Using UPET 0.3.1 with PET-OMAD-S, the density and volume per atom were calculated for 6 crystals of three elements, and the results are gathered in the table. Unlike the other columns, the mean atomic mass comes from the formula alone rather than from the calculations.

```json
[
  {"crystal": "Zn3Pt3Sb2 (Pmm2)", "mean atomic mass (u)": 128, "density (g/cm³)": 12.602, "volume per atom (Å³)": 16.88},
  {"crystal": "Cs2ZrI6 (Fm-3m)", "mean atomic mass (u)": 124, "density (g/cm³)": 4.882, "volume per atom (Å³)": 42.27},
  {"crystal": "MgCdTe2 (I-42d)", "mean atomic mass (u)": 98, "density (g/cm³)": 4.818, "volume per atom (Å³)": 33.77},
  {"crystal": "Be4TeO7 (F-43m)", "mean atomic mass (u)": 23, "density (g/cm³)": 4.064, "volume per atom (Å³)": 9.39},
  {"crystal": "RbHO (P2_1/m)", "mean atomic mass (u)": 34, "density (g/cm³)": 3.439, "volume per atom (Å³)": 16.49},
  {"crystal": "Sr6GaP5 (P6_3/mcm)", "mean atomic mass (u)": 63, "density (g/cm³)": 3.353, "volume per atom (Å³)": 30.97}
]
```

Looking down the table, the crystals with a higher density mostly show a higher mean atomic mass as well. Still, there are departures from the trend, such as Be4TeO7 and Sr6GaP5. Here Be4TeO7 has the higher density, at 4.064 g/cm³ against 3.353 g/cm³, while its mean atomic mass is lower, at 23 u against 63 u. Density is mean atomic mass divided by volume per atom, so Sr6GaP5 can be less dense than Be4TeO7 despite its heavier atoms. Those atoms simply take up more room, at 30.97 Å³ per atom compared with 9.39 Å³. Among these crystals, Zn3Pt3Sb2 has the highest density at 12.602 g/cm³, while Sr6GaP5 has the lowest at 3.353 g/cm³.